This table collects calculated bulk modulus and elastic constant C33 for 14 crystals that contain selenium, obtained with PET-OMAD-S in UPET. The mean atomic mass follows from the chemical formula alone.

```
crystal              bulk modulus (GPa)  C33 (GPa)  mean atomic mass (u)
Ge6SeS5 (P-3m1)                      70      95.45                    56
LiYSe2 (R-3m)                        43      70.07                    63
Mg2Zn3CdSe5S (P3m1)                  54     103.71                    65
AlGaSe3 (R3c)                        76     125.76                    67
MgCd4SeS4 (I-4m2)                    57      66.46                    68
AlAgSiSe4 (I-4)                      37      58.11                    68
GeSe (R3m)                           40      37.23                    76
Mg2Hg2SeS3 (P3m1)                    54      81.36                    78
Ga2CdSe4 (I-4)                       35      53.02                    81
Zn2TeSe (P-4m2)                      55      76.49                    84
Zn2TeSe (P3m1)                       55     106.91                    84
Zn7Te6Se (R-3m)                      63      86.54                    93
Ge4Te3Se (R3m)                       40      45.72                    94
Cd2HgTe2Se (P3m1)                    43      71.43                   127
```

The highest elastic constant C33 in the table belongs to AlGaSe3, at 125.76 GPa, and the lowest to GeSe, at 37.23 GPa. A higher elastic constant C33 mostly goes with a higher bulk modulus in this table.

Mg2Zn3CdSe5S has a higher elastic constant C33 than MgCd4SeS4, 103.71 GPa against 66.46 GPa. Its bulk modulus is nevertheless lower, 54 GPa against 57 GPa. Zn2TeSe (P3m1) and Zn7Te6Se also depart from the tendency. Although Zn2TeSe (P3m1) has the higher elastic constant C33 of the two (106.91 GPa against 86.54 GPa), its bulk modulus of 55 GPa is lower than the 63 GPa found for Zn7Te6Se. The mean elastic constant C33 is 93.41 GPa for the 4 crystals that contain zinc and 70.46 GPa for the others.